Here we collect calculated values of the mean nearest-neighbour distance, elastic constant C12 and elastic constant C11 for 14 crystals that contain oxygen. Every value comes from PET-OMat-S calculations run in UPET 0.3.1.

```
crystal           structure  mean nearest-neighbour distance (Å)  C12 (GPa)  C11 (GPa)
CoNiC2O6                R-3                                 1.46      87.01      270.6
TiGeO4                F-43m                                 1.76      88.47      115.7
HfMo2SiO8               I-4                                 1.89     248.38      294.8
Li2HfMoO6                R3                                 1.96      45.57      198.6
Li2NbBiO6               R-3                                 1.99      54.74      212.3
La2CoSiO6            P4/mmm                                 1.99      79.27      265.6
ScAuO2                 R-3m                                 2.08      59.11      181.6
Ag2O                  Pn-3m                                 2.08      74.29       69.5
AuPO2                  R-3m                                 2.09      68.21      131.2
HfVO4                  R-3m                                 2.11     157.06      397.6
BaFe2SnO6            P4/mmm                                 2.11     134.28      171.3
RuBiO3                  R3c                                 2.12     173.02      267.3
Ba2HfMnO6            P4/mmm                                 2.18      78.81      253.7
PbZrO3     cubic perovskite                                 2.27      86.41      292.9
```

The largest mean nearest-neighbour distance in the table belongs to PbZrO3, at 2.27 Å, and the smallest to CoNiC2O6, at 1.46 Å. The elastic constant C11 and the mean nearest-neighbour distance show no obvious connection across these crystals. The elastic constant C11 hardly separates HfMo2SiO8 (294.8 GPa) from PbZrO3 (292.9 GPa). The mean nearest-neighbour distance, by contrast, does: 1.89 Å against 2.27 Å.